For 12 films with (0001) faces that contain oxygen, we calculated the band gap, mean nearest-neighbour distance and electron affinity with PBE in the unnamed plane-wave code, and the results are collected below.

| crystal | crystal structure | film | band gap (eV) | mean nearest-neighbour distance (Å) | electron affinity (eV) |
|---|---|---|---|---|---|
| Y2O3(0001) | R-3c | 10.1 Å | 2.310 | 2.174 | 1.2 |
| La2O3(0001) | P-3m1 | 18.6 Å | 3.944 | 2.440 | 1.6 |
| MgTiO3(0001) | R-3 | 14.0 Å | 2.288 | 1.878 | 2.0 |
| MgGeO3(0001) | R-3 | 18.6 Å | 3.617 | 1.918 | 2.2 |
| Sc2O3(0001) | R-3c | 7.2 Å | 4.783 | 2.038 | 3.5 |
| Mg2TiGeO6(0001) | – | 9 Å, Ge at the surface | 3.456 | 1.843 | 3.7 |
| Mg2TiSiO6(0001) | – | 9 Å, Si at the surface | 3.442 | 1.801 | 3.8 |
| Rh2O3(0001) | R-3c | 9.3 Å | 0.453 | 1.987 | 4.5 |
| TiNiO3(0001) | R-3 | 9.2 Å | 0.525 | 1.871 | 4.8 |
| Ni2O3(0001) | R-3c | 4.4 Å | 0.385 | 1.834 | 5.0 |
| In2O3(0001) | R-3c | 14.8 Å | 1.156 | 2.118 | 5.2 |
| SnO2(0001) | P3_121 | 12.8 Å | 1.468 | 1.979 | 5.9 |

Crystals with a larger band gap mostly show a smaller electron affinity, with some exceptions. Comparing Sc2O3(0001) and Y2O3(0001) shows an exception. The band gap is larger for Sc2O3(0001) (4.783 eV) than for Y2O3(0001) (2.310 eV). The electron affinity, however, is larger for Sc2O3(0001) (3.5 eV) than for Y2O3(0001) (1.2 eV). The 4 crystals that contain magnesium have a mean band gap of 3.201 eV, compared with 1.878 eV for the rest. Sc2O3(0001) has the largest band gap in the table, at 4.783 eV, while Ni2O3(0001) has the smallest band gap, at 0.385 eV.